### Net spin moment per atom and volume per atom of crystals of space group P-3m1 that contain oxygen

Below are 12 crystals of space group P-3m1 that contain oxygen. For each, net spin moment per atom and volume per atom were calculated with PBEsol, using VASP.

| crystal | net moment per atom (μB) | volume per atom (Å³) |
|---|---|---|
| Gd2SeO2 | 2.80 | 17.54 |
| Ho2SeO2 | 1.60 | 16.76 |
| Pr2O3 | 0.80 | 14.50 |
| Na2MnO2 | 0.84 | 14.24 |
| Sm2O3 | 2.00 | 14.02 |
| Ba3RuSn2O9 | 0.13 | 13.69 |
| Ba2CoCuO6 | 0.00 | 13.19 |
| LaFeO3 | 1.00 | 12.85 |
| Na2CuO2 | 0.20 | 11.73 |
| BaSr2Mn3O9 | 0.60 | 11.16 |
| Li2CrO2 | 0.79 | 8.90 |
| CoNi5O6 | 0.08 | 8.77 |

Sorted by net spin moment per atom, the crystals show a mostly rising volume per atom. A crystal with a larger net spin moment per atom usually has a larger volume per atom. Li2CrO2 and Ba2CoCuO6 break the trend. The net spin moment per atom is larger for Li2CrO2 (0.79 μB) than for Ba2CoCuO6 (0.00 μB). The volume per atom is smaller for Li2CrO2 (8.90 Å³) than for Ba2CoCuO6 (13.19 Å³).

Limitation: the calculations do not establish that each crystal can be made. Some are purely hypothetical.